Calculated longitudinal speed of sound, density and band gap for crystals of two elements

Below are longitudinal speed of sound, density and band gap of 10 crystals of two elements. All values were calculated with PBE+D3 using SIESTA 5.4.2.

```
crystal    structure  longitudinal speed of sound (km/s)  density (g/cm³)  band gap (eV)
AlN         wurtzite                               10.47             3.23           4.25
AlAs     zinc blende                                5.85             3.60           1.56
MgSe       rock salt                                5.41             4.14           1.88
CdS         wurtzite                                4.06             4.74           1.35
MgTe       rock salt                                4.63             4.79           0.41
CuBr     zinc blende                                3.49             5.22           0.96
InAs     zinc blende                                3.94             5.35           0.00
CdTe     zinc blende                                2.86             5.65           0.76
GaN         wurtzite                                7.43             5.94           1.83
InN         wurtzite                                5.22             6.61           0.00
```

Crystals with a higher longitudinal speed of sound mostly have a larger band gap as well. InN and CuBr go against this: InN has the higher longitudinal speed of sound (5.22 km/s against 3.49 km/s), yet its band gap is smaller, 0.00 eV against 0.96 eV. Going down the group gives a longitudinal speed of sound that drops at each step: AlN 10.47 km/s, GaN 7.43 km/s, InN 5.22 km/s.